### Calculation results for crystals that contain tin, mean nearest-neighbour distance and formation energy

Calculations with PBE in VASP gave the mean nearest-neighbour distance and formation energy of 15 crystals that contain tin. These values are collected in the table. Unlike the other columns, the mean atomic mass is fixed by the formula. It was not calculated.

| crystal | structure | mean nearest-neighbour distance (Å) | formation energy (eV/atom) | mean atomic mass (u) |
|---|---|---|---|---|
| Sr3CaHg2Sn2 | P-4m2 | 3.44 | -0.6573 | 117.7 |
| Sr2In2SnPb | P3m1 | 3.13 | -0.4302 | 121.8 |
| In2AgSn | P-3m1 | 3.10 | 0.0519 | 114.1 |
| Sn6TeSe2S3 | P4/mmm | 2.98 | -0.3511 | 91.2 |
| MgSn3Pb2S6 | P4/mmm | 2.76 | -0.5845 | 82.3 |
| Si2GeSn | P4/mmm | 2.72 | 0.3982 | 61.9 |
| Cu2AuPdSn4 | Pmm2 | 2.71 | -0.1684 | 113.2 |
| Sn3As4 | I-43d | 2.68 | 0.1092 | 93.7 |
| NiAuSn2 | P3m1 | 2.65 | -0.2245 | 123.3 |
| Co3Ni5Mo4Sn4 | P-43m | 2.59 | 0.1235 | 83.1 |
| SiGeSn2 | Pmm2 | 2.59 | 0.1181 | 84.5 |
| CdSnP2 | I-42d | 2.56 | -0.1133 | 73.3 |
| CrCu2SnS4 | I-42m | 2.31 | -0.3435 | 53.3 |
| Zr5SnN8 | R-3m | 2.13 | -1.1900 | 49.1 |
| Zn2SnO3 | Cm | 2.03 | -1.2347 | 49.6 |

In most pairs of crystals, the one with the higher mean atomic mass also has the larger mean nearest-neighbour distance. Check NiAuSn2 and Sn6TeSe2S3 for yourself. NiAuSn2 has the higher mean atomic mass (123.3 u, against 91.2 u for Sn6TeSe2S3), yet its mean nearest-neighbour distance (2.65 Å) is smaller than that of Sn6TeSe2S3 (2.98 Å).